Density and formation energy for crystals of space group P6_3/mmc

We calculated the density and formation energy of 10 crystals of space group P6_3/mmc at the PBEsol level with the unnamed plane-wave code. The values are listed in the table below. We note that the mean atomic mass follows from the composition and was not computed.

```
crystal     density (g/cm³)  formation energy (eV/atom)  mean atomic mass (u)
Ir2CS                 14.10                       0.695                   107
AuSn                   9.73                      -0.037                   158
Ti3In                  6.14                      -0.174                    65
AlCu3                  7.55                      -0.202                    54
Nb3Al3C5               5.73                      -0.324                    38
Sc2In                  5.09                      -0.425                    68
TiAlMo2C2              6.77                      -0.539                    48
SrSnS3                 4.14                      -0.950                    61
Ba2Mn2As2O             5.67                      -1.008                    79
Ti3AlN2                4.71                      -1.506                    33
```

Across the table, the formation energy is highest for Ir2CS (0.695 eV/atom) and lowest for Ti3AlN2 (-1.506 eV/atom). On the whole, the density tends to be higher where the formation energy is higher.

Nb3Al3C5 and TiAlMo2C2 depart from this trend: Nb3Al3C5 has the higher formation energy (-0.324 eV/atom against -0.539 eV/atom), yet its density is lower (5.73 g/cm³ against 6.77 g/cm³). Averaged over the 3 crystals that contain carbon, the formation energy is -0.056 eV/atom. For the other crystals the average is -0.615 eV/atom.